### Longitudinal speed of sound, shear modulus and mean nearest-neighbour distance computed for crystals that contain indium

What follows are calculated longitudinal speed of sound, shear modulus and mean nearest-neighbour distance for 14 crystals that contain indium. I did the calculations in SevenNet 0.13.0 at the SevenNet-l3i5 level.

\begin{tabular}{lrrrr}
\hline
crystal & structure & longitudinal speed of sound (km/s) & shear modulus (GPa) & mean nearest-neighbour distance (Å) \\
\hline
AlGa4InN6 & Cm & 7.0 & 86.11 & 1.953 \\
AlGa3In2N6 & P31m & 6.6 & 76.05 & 1.969 \\
ScAlGaInO6 & Cm & 6.8 & 62.97 & 1.881 \\
ZnIn2O4 & spinel & 5.8 & 57.01 & 2.103 \\
MnGaInO4 & R3m & 5.7 & 39.73 & 2.038 \\
Sc6In2O & Fm-3m & 5.0 & 33.69 & 2.436 \\
MnIn4Ni8Re3 & Pm-3m & 4.1 & 32.41 & 2.571 \\
AlGaIn2S6 & P-6m2 & 5.2 & 25.05 & 2.463 \\
Al2GaInSbN3 & P1 & 4.3 & 24.93 & 2.002 \\
In3SbP2 & I-4m2 & 4.0 & 23.77 & 2.649 \\
Al2In3Sb3As2 & Imm2 & 3.8 & 17.70 & 2.687 \\
In3Sb2As & P3m1 & 3.3 & 14.12 & 2.779 \\
AlInHgTe2Se2 & C2 & 2.8 & 13.36 & 2.584 \\
GaIn3Sb4 & P-43m & 3.1 & 13.32 & 2.777 \\
\hline
\end{tabular}

- I get the largest mean nearest-neighbour distance for In3Sb2As (2.779 Å) and the smallest mean nearest-neighbour distance for ScAlGaInO6 (1.881 Å).
- As far as I can see, mean nearest-neighbour distance tends to drop as longitudinal speed of sound rises in this set.
- An exception I noticed is ZnIn2O4: its longitudinal speed of sound of 5.8 km/s is above the 4.3 km/s of Al2GaInSbN3, but its mean nearest-neighbour distance, 2.103 Å, is larger than the 2.002 Å I get for Al2GaInSbN3.
- The same happens with Al2In3Sb3As2 and AlInHgTe2Se2. The longitudinal speed of sound is 3.8 km/s for Al2In3Sb3As2 and 2.8 km/s for AlInHgTe2Se2, so the longitudinal speed of sound of Al2In3Sb3As2 is higher, and still the mean nearest-neighbour distance of Al2In3Sb3As2 (2.687 Å) is larger than that of AlInHgTe2Se2 (2.584 Å).